## Calculated density of states near the Fermi level and minimum optical phonon frequency of crystals of three elements

For each of the 12 crystals of three elements below, the density of states near the Fermi level and minimum optical phonon frequency were calculated with PBEsol, using VASP.

<table>
<tr><th>crystal</th><th>DOS within 0.2 eV of the Fermi level (states/eV per atom)</th><th>min. optical phonon at Γ (cm⁻¹)</th></tr>
<tr><td>Y3MgN (Pm-3m)</td><td>1.1</td><td>118.55</td></tr>
<tr><td>CoRuSn4 (P4/mmm)</td><td>0.7</td><td>74.69</td></tr>
<tr><td>Ag2HgBi (F-43m)</td><td>0.6</td><td>50.51</td></tr>
<tr><td>TaNbW2 (P4mm)</td><td>0.6</td><td>120.33</td></tr>
<tr><td>Zr2VN3 (I4/mmm)</td><td>0.5</td><td>153.66</td></tr>
<tr><td>Ga2CuIr (Heusler)</td><td>0.4</td><td>96.90</td></tr>
<tr><td>Li2MgIn (Heusler)</td><td>0.3</td><td>146.82</td></tr>
<tr><td>CuAg5Sn2 (Pmm2)</td><td>0.3</td><td>61.20</td></tr>
<tr><td>RbLiAu2 (P4/mmm)</td><td>0.2</td><td>49.34</td></tr>
<tr><td>WSiGe (Cmmm)</td><td>0.2</td><td>127.31</td></tr>
<tr><td>Y3HfN4 (Cmmm)</td><td>0.1</td><td>114.23</td></tr>
<tr><td>BaAu2S2 (I4/mmm)</td><td>0.0</td><td>-118.72</td></tr>
</table>

The minimum optical phonon frequency ranges from -118.72 cm⁻¹ for BaAu2S2 to 153.66 cm⁻¹ for Zr2VN3. No clear trend links the minimum optical phonon frequency to the density of states near the Fermi level among these crystals.

Convention used here: a negative phonon frequency is an imaginary one. A structure with such a frequency is not stable in this form.